We used the unnamed code with r2SCAN+D3(BJ) to calculate the Fermi velocities of 8 crystals that contain niobium. The table shows what came out. Unlike the other columns, the mean atomic mass is taken from the formula and not from the calculations.

```json
[
  {"crystal": "NbRh (P4/mmm)", "mean atomic mass (u)": 97.91, "mean Fermi velocity (×10⁵ m/s)": 6.47},
  {"crystal": "NbGaRhRu (P4mm)", "mean atomic mass (u)": 91.65, "mean Fermi velocity (×10⁵ m/s)": 4.09},
  {"crystal": "NbCuRhRu (P4mm)", "mean atomic mass (u)": 90.11, "mean Fermi velocity (×10⁵ m/s)": 4.51},
  {"crystal": "Nb2CuRu (Cmmm)", "mean atomic mass (u)": 87.61, "mean Fermi velocity (×10⁵ m/s)": 4.75},
  {"crystal": "NbN (NiAs type)", "mean atomic mass (u)": 53.46, "mean Fermi velocity (×10⁵ m/s)": 4.66},
  {"crystal": "NbP2 (P6/mmm)", "mean atomic mass (u)": 51.62, "mean Fermi velocity (×10⁵ m/s)": 6.88},
  {"crystal": "NbO2 (R3m)", "mean atomic mass (u)": 41.63, "mean Fermi velocity (×10⁵ m/s)": 2.34},
  {"crystal": "NbB2 (P6/mmm)", "mean atomic mass (u)": 38.18, "mean Fermi velocity (×10⁵ m/s)": 8.71}
]
```

Looking at the Fermi velocity, the two ends are NbB2 (8.71 ×10⁵ m/s) and NbO2 (2.34 ×10⁵ m/s). We looked for a link between the mean atomic mass and the Fermi velocity, but in this table there is no clear one.